**Exercise: comparing effective electron mass, mean nearest-neighbour distance, formation energy and minimum direct gap across crystals of space group P3m1**

The following table collects the effective electron mass, mean nearest-neighbour distance, formation energy and minimum direct gap for 17 crystals of space group P3m1. Every entry comes from a calculation with SCAN in VASP 6.6.1.

```
crystal    electron mass (mₑ)  mean nearest-neighbour distance (Å)  formation energy (eV/atom)  minimum direct gap (eV)
LaYO3                   1.004                                 2.33                      -3.839                      4.9
La2LuYO6                1.040                                 2.30                      -3.803                      4.6
La2YScO6                1.296                                 2.26                      -3.761                      4.1
LaScO3                  1.026                                 2.19                      -3.703                      4.2
YAlO3                   0.409                                 1.95                      -3.363                      3.8
Ca2PI                   0.784                                 2.92                      -1.610                      2.6
Mg2PCl                  0.305                                 2.49                      -1.259                      2.4
Mg2PBr                  0.244                                 2.56                      -1.152                      2.5
Mg4Te3Se                0.231                                 2.70                      -1.086                      2.6
AlB2PN2                 0.395                                 1.65                      -0.754                      1.8
Cd4Te3Se                0.081                                 2.76                      -0.519                      0.7
AlGa2As2P               0.082                                 2.41                      -0.488                      1.3
AlGaInP3                0.138                                 2.38                      -0.482                      1.5
AlGaInAs3               0.042                                 2.48                      -0.408                      0.4
Hf2Si3C5                0.706                                 1.95                      -0.218                      1.7
HfSiC2                  0.370                                 1.94                      -0.191                      1.6
In3BN4                  0.068                                 1.93                       0.089                      0.4
```

Reading down the formation energy column, In3BN4 has the highest value at 0.089 eV/atom, and LaYO3 has the lowest at -3.839 eV/atom. As a rule, a larger minimum direct gap tends to come with a lower formation energy in this table, though not in every case. A departure from this is found for Hf2Si3C5 and Cd4Te3Se. Although the minimum direct gap of Hf2Si3C5 is larger (1.7 eV versus 0.7 eV), its formation energy is higher (-0.218 eV/atom versus -0.519 eV/atom).